**Films that contain selenium compared by ionisation energy, minimum direct gap and electron affinity**

This table summarises the ionisation energy, minimum direct gap and electron affinity of 9 films that contain selenium. The values are not measured but were calculated with PW91 in GPAW. Prior to these calculations, all structures were relaxed with PBE.

```
crystal            crystal structure   film  ionisation energy (eV)  minimum direct gap (eV)  electron affinity (eV)
Mg2SeS(11-20)                   P3m1  8.3 Å                   6.417                      3.1                   3.350
MgZnSe2(11-20)                  P3m1  6.2 Å                   6.052                      2.5                   3.599
ZnCdSeS(11-20)                  P3m1  6.2 Å                   6.056                      2.0                   4.015
ZnCd2SeS2(010)                  Imm2  4.1 Å                   5.597                      2.0                   3.571
Zn2TeSe(11-20)                   R3m  6.3 Å                   5.514                      1.7                   3.793
ZrCdSeC(11-20)                  P3m1  8.0 Å                   4.658                      1.1                   3.803
Pb3TeSe2(100)                   Immm  8.9 Å                   4.481                      0.9                   3.613
Ge2SnTe2Se(11-20)               P3m1  6.3 Å                   4.923                      0.8                   4.292
Sc2GeTe2Se2(010)                Imm2  8.7 Å                   4.898                      0.8                   4.218
```

The electron affinity is largest for Ge2SnTe2Se(11-20), at 4.292 eV, and smallest for Mg2SeS(11-20), at 3.350 eV. The minimum direct gap and the electron affinity move in opposite directions in most cases, though not in every pair of crystals. ZnCdSeS(11-20) departs from this trend. Its minimum direct gap is larger than that of Pb3TeSe2(100) (2.0 eV against 0.9 eV), yet its electron affinity is larger (4.015 eV against 3.613 eV).